Debye temperature and density of crystals that contain mercury

We calculate the Debye temperature and density of 11 crystals that contain mercury with PBE, using VASP, and collect the results in the table below. The mean atomic mass follows from the formula alone and is not a result of the calculations.

```
crystal	structure	mean atomic mass (u)	elastic Debye temperature (K)	density (g/cm³)
KHgCl3	cubic perovskite	69	163.7	3.78
Mg2HgTe2Se	I-4m2	97	173.7	4.97
MgHgTeSe	P3m1	108	162.8	5.61
Zn3HgSe4	P3m1	89	217.0	5.85
ZnCdHgTe3	P3m1	127	157.2	6.17
ZnHg2Te3	Imm2	142	153.7	6.87
HgTe	rock salt	164	143.2	9.40
MgHg2N2	P-3m1	91	241.7	10.25
ZrCu2Hg	Heusler	105	280.1	10.55
Ni2HgSi	P4/mmm	87	278.7	10.58
HgReO3	cubic perovskite	87	352.8	11.62
```

The data show a broad trend in which the Debye temperature is lower where the mean atomic mass is higher. Compared with KHgCl3, ZrCu2Hg has a higher mean atomic mass (105 u against 69 u) but a higher Debye temperature (280.1 K against 163.7 K), contrary to the trend. Of all crystals listed, HgReO3 shows the highest Debye temperature, at 352.8 K, while HgTe shows the lowest, at 143.2 K. For the 5 crystals that contain tellurium, we find a mean Debye temperature of 158.1 K. The remaining crystals average 255.7 K.